### Crystals of three elements, mean nearest-neighbour distances

The table lists mean nearest-neighbour distances for 10 crystals of three elements, calculated with PET-OMAD-S in UPET. The column of mean atomic mass follows directly from each formula.

| crystal | mean atomic mass (u) | mean nearest-neighbour distance (Å) |
|---|---|---|
| Pb4Te3Se (C2/m) | 161 | 3.13 |
| ZrTiS4 (P2_1/m) | 45 | 2.47 |
| ZrW2N3 (P3m1) | 83 | 1.98 |
| TaSiGe (I4mm) | 94 | 2.71 |
| GaNi2As (Pmn2_1) | 66 | 2.35 |
| NbRuMo2 (F-43m) | 96 | 2.71 |
| CaGa2As2 (R-3m) | 66 | 2.57 |
| Ti2SnO6 (C222) | 34 | 1.81 |
| CaW2O6 (P-31m) | 56 | 2.02 |
| In4Ni3Ag (P4/mmm) | 93 | 2.72 |

- The mean nearest-neighbour distance of Pb4Te3Se, 3.13 Å, is the largest in the table. That of Ti2SnO6, 1.81 Å, is the smallest.
- Mean atomic mass and mean nearest-neighbour distance tend to rise together: where mean atomic mass is higher, mean nearest-neighbour distance is mostly larger.
- Against the tendency: mean atomic mass 83 u for ZrW2N3 and 45 u for ZrTiS4, mean nearest-neighbour distance 1.98 Å and 2.47 Å. The mean nearest-neighbour distance of ZrW2N3 is thus smaller despite its higher mean atomic mass.